**Calculated density and volume per atom of crystals of two elements**

Calculations with RPBE in the unnamed code gave the density and volume per atom of the 10 crystals of two elements shown below.

| crystal | density (g/cm³) | volume per atom (Å³) |
|---|---|---|
| MgO (rock salt) | 3.37 | 9.9 |
| MnO (rock salt) | 5.09 | 11.6 |
| CaO (rock salt) | 3.19 | 14.6 |
| TiAl (WC type) | 3.63 | 17.1 |
| SrO (rock salt) | 4.74 | 18.2 |
| BaO (rock salt) | 5.68 | 22.4 |
| SnSb (rock salt) | 6.55 | 30.5 |
| CdSe (zinc blende) | 5.12 | 31.0 |
| BaS (rock salt) | 4.07 | 34.5 |
| PbTe (rock salt) | 7.54 | 36.9 |

- The density ranges from 3.19 g/cm³ for CaO to 7.54 g/cm³ for PbTe.
- The volume per atom and the density broadly increase together across the table.
- BaS and BaO depart from this. BaS has the larger volume per atom (34.5 Å³ against 22.4 Å³), yet its density is lower (4.07 g/cm³ against 5.68 g/cm³).
- The density follows from two quantities: the mean atomic mass in u and the volume per atom in Å³. Their ratio, multiplied by 1.6605, is the density in g/cm³.
- The series MgO 3.37 g/cm³, CaO 3.19 g/cm³, SrO 4.74 g/cm³, BaO 5.68 g/cm³ shows no steady trend in density down the group.

RPBE typically overestimates volumes slightly. The densities are therefore slightly underestimated.